## Overview of the calculated electron affinity and minimum direct gap of films with (010) faces that contain sulfur

The electron affinity and minimum direct gap reported here for 10 films with (010) faces that contain sulfur are calculated values. They were obtained with GPAW, using LDA. The structures used here were obtained from a previous relaxation with r2SCAN.

```json
[
  {"crystal": "InBiS2(010)", "crystal structure": "P2_1/m", "film": "11.1 Å", "electron affinity (eV)": 4.93, "minimum direct gap (eV)": 0.4},
  {"crystal": "BaAg2SnS4(010)", "crystal structure": "I222", "film": "7.1 Å", "electron affinity (eV)": 4.35, "minimum direct gap (eV)": 1.6},
  {"crystal": "MgZn2CdS4(010)", "crystal structure": "Cm", "film": "5.9 Å", "electron affinity (eV)": 4.00, "minimum direct gap (eV)": 2.4},
  {"crystal": "Li3AlGa2Se3S3(010)", "crystal structure": "Cm", "film": "5.5 Å", "electron affinity (eV)": 3.76, "minimum direct gap (eV)": 1.5},
  {"crystal": "Pb4Te2SeS(010)", "crystal structure": "C2/m", "film": "8.8 Å", "electron affinity (eV)": 3.74, "minimum direct gap (eV)": 1.1},
  {"crystal": "PbSO3(010)", "crystal structure": "P2_1/m", "film": "8.1 Å", "electron affinity (eV)": 3.65, "minimum direct gap (eV)": 2.3},
  {"crystal": "MgPbS2(010)", "crystal structure": "Pmmn", "film": "17.1 Å", "electron affinity (eV)": 3.49, "minimum direct gap (eV)": 1.7},
  {"crystal": "TlBS3(010)", "crystal structure": "P2_1/c", "film": "17.6 Å", "electron affinity (eV)": 3.13, "minimum direct gap (eV)": 1.9},
  {"crystal": "NaHS(010)", "crystal structure": "P2_1/m", "film": "9.0 Å", "electron affinity (eV)": 2.68, "minimum direct gap (eV)": 3.0},
  {"crystal": "SrSO3(010)", "crystal structure": "P2_1/m", "film": "10.5 Å", "electron affinity (eV)": 2.08, "minimum direct gap (eV)": 3.9}
]
```

Where the minimum direct gap is larger, the electron affinity is mostly smaller. This trend is not followed by MgZn2CdS4(010) and MgPbS2(010). For MgZn2CdS4(010), the minimum direct gap is 2.4 eV and the electron affinity is 4.00 eV, while for MgPbS2(010) they are 1.7 eV and 3.49 eV. Thus the minimum direct gap of MgZn2CdS4(010) is larger, but its electron affinity is larger.